The table below lists the calculated minimum direct gap, electron affinity and ionisation energy of 14 films with (11-20) faces, obtained with PBE+D3(BJ) in CP2K 2026.2.

\begin{tabular}{lrrrrr}
\hline
crystal & crystal structure & film & minimum direct gap (eV) & electron affinity (eV) & ionisation energy (eV) \\
\hline
Sr4HN2F(11-20) & – & 8 Å, H at the surface & 1.07 & 1.179 & 2.200 \\
Sr2NF(11-20) & – & 8 Å, F at the surface & 0.62 & 1.611 & 2.215 \\
Sr4N2ClF(11-20) & – & 8 Å, Cl at the surface & 0.77 & 1.607 & 2.376 \\
Sr4BrN2F(11-20) & – & 8 Å, Br at the surface & 0.79 & 1.891 & 2.678 \\
NaLaO2(11-20) & R-3m & 5.4 Å & 1.73 & 1.587 & 3.318 \\
CaCd2P2(11-20) & P-3m1 & 8.6 Å & 0.69 & 3.611 & 4.305 \\
AlGaBiAs(11-20) & R3m & 10.8 Å & 0.23 & 4.196 & 4.425 \\
GaAlSb2(11-20) & R3m & 8.8 Å & 0.99 & 3.953 & 4.605 \\
GeSnPbC(11-20) & R3m & 4.1 Å & 0.57 & 4.107 & 4.658 \\
CdSiAs2(11-20) & R3m & 8.2 Å & 0.54 & 4.389 & 4.731 \\
RbLuSe2(11-20) & R-3m & 4.2 Å & 2.45 & 2.511 & 4.966 \\
Al2AsP(11-20) & R3m & 5.9 Å & 0.34 & 5.030 & 5.368 \\
GeSn3(11-20) & P3m1 & 4.5 Å, H-capped & 2.35 & 3.129 & 5.372 \\
InN(11-20) & wurtzite & 7.1 Å & 0.64 & 4.897 & 5.443 \\
\hline
\end{tabular}

- As a rule, though not without exceptions, a larger minimum direct gap goes with a smaller electron affinity in this table.
- GaAlSb2(11-20) runs against this trend. Its minimum direct gap is larger than that of Sr2NF(11-20) (0.99 eV against 0.62 eV), yet its electron affinity is larger (3.953 eV against 1.611 eV).
- Splitting the table helps. For the 3 crystals that contain arsenic, the mean minimum direct gap is 0.37 eV, and for the remaining ones it is 1.15 eV.
- Of all entries, RbLuSe2(11-20) shows the largest minimum direct gap (2.45 eV), while AlGaBiAs(11-20) shows the smallest (0.23 eV).